The table below lists 6 crystals that contain fluorine with their band gap and maximum atomic spin moment. All values were calculated with MS2 in VASP. All calculations start from structures relaxed beforehand with PBEsol.

```
crystal,band gap (eV),max. spin moment of an atom (μB)
K3CoF6 (Fm-3m),2.896,0.0
MnCoF4 (Cmmm),1.477,4.6
Li2MnO2F (Cc),0.778,3.6
CrMoN3F3 (Cm),0.000,1.2
K2NaCoF6 (F-43m),0.000,3.2
Na3CoF6 (Fm-3m),0.000,3.2
```

The maximum atomic spin moment does not follow the band gap in any clear way in this set. The largest maximum atomic spin moment in the table belongs to MnCoF4, with 4.6 μB, and the smallest to K3CoF6, with 0.0 μB.